### Films that contain oxygen: calculated work function and density of states near the Fermi level

For this exercise we take 7 films that contain oxygen and tabulate their work function and density of states near the Fermi level, values that were calculated with HSE06 using the unnamed plane-wave code. We start from structures that had already been relaxed with PBEsol.

| crystal | film | work function (eV) | DOS within 0.2 eV of the Fermi level (states/eV per atom) |
|---|---|---|---|
| Pb5Se2O8(010) | 15 Å, Se at the surface | 5.64 | 0.09 |
| Pb5S2O8(010) | 15 Å, S at the surface | 6.65 | 0.09 |
| Ti4CO(110) | 7 Å, Ti at the surface | 3.21 | 0.62 |
| Mo2O3(10-11) | 10 Å, O at the surface | 3.81 | 0.23 |
| Ti8Cr4C3O3(110) | 7 Å, Cr at the surface | 3.38 | 0.25 |
| V4SeO7(110) | 13 Å, Se at the surface | 5.66 | 0.07 |
| Mo10S2O13(10-11) | 10 Å, S at the surface | 5.75 | 0.20 |

Broadly speaking, the crystals with a larger work function are those with a lower density of states near the Fermi level, though the link is a tendency rather than a rule. A case that runs against it is Pb5S2O8(010), whose work function of 6.65 eV exceeds the 5.66 eV of V4SeO7(110), while its density of states near the Fermi level of 0.09 states/eV per atom is higher than the value for V4SeO7(110), 0.07 states/eV per atom. The work function is largest for Pb5S2O8(010), at 6.65 eV, and smallest for Ti4CO(110), at 3.21 eV.